Surface energy and electron affinity for a set of films that contain carbon: calculated values

Calculations with HSE06 in the unnamed code were carried out for 7 films that contain carbon. The table gives the resulting surface energy and electron affinity.

| crystal | crystal structure | film | surface energy (J/m²) | electron affinity (eV) |
|---|---|---|---|---|
| SrB2C2(100) | I4/mcm | 10.8 Å | 1.965 | 3.0 |
| MgCN2(11-20) | P6_3/mmc | 4.9 Å | 0.784 | 1.8 |
| Hf2CN4(10-11) | P-3m1 | 11.3 Å | 0.957 | 2.4 |
| CdCN2(11-20) | R-3m | 15.9 Å | 0.447 | 2.2 |
| HC2N3(110) | Cmc2_1 | 11.6 Å | 0.358 | 3.0 |
| ZnCN2(110) | I-42d | 12.4 Å | 0.340 | 2.4 |
| Mg2C(111) | antifluorite | 12.5 Å | 0.953 | 1.9 |

The highest surface energy in the table belongs to SrB2C2(100) (1.965 J/m²), the lowest to ZnCN2(110) (0.340 J/m²). The surface energy and the electron affinity do not appear to be related in any systematic way here. Hf2CN4(10-11) and Mg2C(111) have nearly the same surface energy (0.957 J/m² and 0.953 J/m²), yet their electron affinities differ clearly, at 2.4 eV and 1.9 eV.